I calculated the minimum optical phonon frequency, density and bulk modulus of 10 crystals of space group P6_3/mmc that contain nitrogen with PET-OMAD-S, using UPET 0.3.1, and collected the results in the table below. The mean atomic mass is not a result of the calculations. It follows directly from each formula.

```
crystal  min. optical phonon at Γ (cm⁻¹)  mean atomic mass (u)  density (g/cm³)  bulk modulus (GPa)
AlW2N                              38.13                   102           13.429              248.10
Hf2SN2                             50.94                    83            9.973              174.97
GaSn2N                             23.46                    80            7.126               60.35
Hf4AlN3                            35.73                    98           12.119              186.28
AlSn2N                             27.01                    70            6.363               65.68
ScN                               276.94                    29            3.726              163.09
VZn3N3                             83.68                    41            5.770              120.44
AlCN2                             197.81                    17            3.136              192.52
NbMoN2                            131.91                    54            8.834              317.86
Li3N                              238.05                     9            1.717               70.32
```

As a rule, the minimum optical phonon frequency is lower where the mean atomic mass is higher, though not in every case. Against this tendency, the minimum optical phonon frequency of AlW2N (38.13 cm⁻¹) is higher than that of GaSn2N (23.46 cm⁻¹), although AlW2N has a higher mean atomic mass (102 u against 80 u).